### Table of density of states near the Fermi level, distance to the site's neighbours and change in volume per atom for point defects in crystals that contain gold

For 9 point defects in crystals that contain gold, we calculated the density of states near the Fermi level, distance to the site's neighbours and change in volume per atom with PBEsol in the unnamed plane-wave code, and the results are collected below.

\begin{tabular}{lrrrrr}
\hline
crystal & crystal structure & defect & DOS within 0.4 eV of the Fermi level (states/eV per atom) & mean distance to neighbours (Å) & change in volume (\%) \\
\hline
AuPt7 & Fm-3m & Pb-doped, cell of 32 atoms & 1.157 & 2.84 & 1.46 \\
TiAu2 & I4/mmm & Hf-doped, cell of 27 atoms & 0.651 & 2.83 & 1.16 \\
TiAu & P4/nmm & 25\% Ag & 0.596 & 2.97 & -0.13 \\
AuPdSn8 & C222 & Sb-doped, cell of 30 atoms & 0.403 & 2.93 & 0.03 \\
AuSn & NiAs type & 12.5\% Ga & 0.385 & 2.85 & 0.53 \\
Al4CuAu & Cmme & 12.5\% Cd & 0.385 & 3.00 & 2.77 \\
In3Au2Sn & R3m & As-doped, cell of 24 atoms & 0.350 & 2.81 & -1.20 \\
Zn6Ni5Au & Pmmm & Pd-doped, cell of 24 atoms & 0.341 & 2.61 & 1.71 \\
Ag6Au7 & R-3m & Cd-doped, cell of 52 atoms & 0.262 & 3.21 & 0.29 \\
\hline
\end{tabular}

- Of all the entries, Pb-doped AuPt7 comes out with the highest density of states near the Fermi level (1.157 states/eV per atom) and Cd-doped Ag6Au7 with the lowest density of states near the Fermi level (0.262 states/eV per atom).
- Knowing the distance to the site's neighbours of a crystal in this table tells one little about its density of states near the Fermi level.
- Pb-doped AuPt7 and Hf-doped TiAu2 have almost the same distance to the site's neighbours (2.84 Å and 2.83 Å), but their density of states near the Fermi level differs clearly: 1.157 states/eV per atom against 0.651 states/eV per atom.